Gap between filled and empty levels, outward shift of the neighbours, maximum shift of a host atom and defect formation energy for point defects in crystals that contain cadmium, as calculated

We list below the gap between filled and empty levels, outward shift of the neighbours, maximum shift of a host atom and defect formation energy of 8 point defects in crystals that contain cadmium. None of these numbers is measured: all come from PBEsol calculations run in the unnamed plane-wave code.

| crystal | crystal structure | defect | gap between filled and empty levels (eV) | mean outward shift of neighbours (Å) | max. shift of a host atom (Å) | defect formation energy (eV) |
|---|---|---|---|---|---|---|
| MgCdI4 | – | I vacancy (next to 2 Cd and 1 Mg), sheet, cell of 35 atoms | 0.000 | 0.328 | 0.4 | 2.7 |
| ZnCdTeSe | Cm | Cd-on-Te antisite (site 2 of 3), cell of 24 atoms | 0.000 | −0.081 | 0.8 | 2.6 |
| Cd3Hg2S5 | R3m | S-on-Hg antisite (site 2 of 2), cell of 30 atoms | 0.510 | −0.040 | 0.5 | 2.2 |
| HgCdTe2 | P3m1 | Te-on-Cd antisite, cell of 36 atoms | 0.078 | 0.181 | 0.3 | 2.1 |
| HgCdSe2 | Cm | Se vacancy (site 6 of 6), cell of 23 atoms | 0.360 | −0.189 | 1.7 | 2.0 |
| Zn2CdO3 | P6_3mc | O vacancy (next to 3 Cd and 1 Zn), cell of 47 atoms | 0.297 | −0.203 | 0.3 | 2.0 |
| Cd4Se3S | Cm | Se-on-S antisite, cell of 32 atoms | 0.615 | 0.082 | 0.1 | 0.1 |
| Cd6Se5S | R3 | S-on-Se antisite (site 2 of 3), cell of 24 atoms | 0.603 | −0.086 | 0.1 | −0.1 |

The defect formation energy is highest for the I vacancy in MgCdI4, at 2.7 eV, and lowest for the S-on-Se antisite in Cd6Se5S, at −0.1 eV. In most of the table, the defect formation energy falls as the gap between filled and empty levels rises, so that a larger gap between filled and empty levels tends to come with a lower defect formation energy. One exception: the S-on-Hg antisite in Cd3Hg2S5 has a larger gap between filled and empty levels than the O vacancy in Zn2CdO3 (0.510 eV against 0.297 eV), while its defect formation energy is higher (2.2 eV against 2.0 eV).